For 7 films that contain oxygen, we calculated the surface energy, electron affinity, mean nearest-neighbour distance and minimum direct gap with PBEsol as implemented in the unnamed plane-wave code.

```
crystal,crystal structure,film,surface energy (J/m²),electron affinity (eV),mean nearest-neighbour distance (Å),minimum direct gap (eV)
Mg2ZnCdO4(11-20),P3m1,6.7 Å,1.1,4.1,1.9390,1.6
Li3AlGa2O6(010),Cm,9.2 Å,0.8,4.1,1.7859,2.0
SnO2(101),rutile,10.7 Å,1.6,6.5,2.0301,0.8
SrSnO3(001),Pnma,5.7 Å,1.1,3.0,2.0824,2.1
RbReO4(001),I4_1/a,6.5 Å,0.1,3.1,1.9264,4.4
La2ScInO6(010),P2_1/c,11.3 Å,1.2,2.7,2.1373,2.8
ThZrTiO6(010),Cm,5.8 Å,1.0,2.8,1.9475,3.2
```

- Across the table, the minimum direct gap spans from 0.8 eV for SnO2(101) up to 4.4 eV for RbReO4(001).
- In most cases, the crystals with the larger minimum direct gap have the smaller electron affinity.
- A departure from this pattern appears for RbReO4(001) and La2ScInO6(010). The minimum direct gap is larger for RbReO4(001) (4.4 eV) than for La2ScInO6(010) (2.8 eV), yet the electron affinity is larger for RbReO4(001) (3.1 eV) than for La2ScInO6(010) (2.7 eV).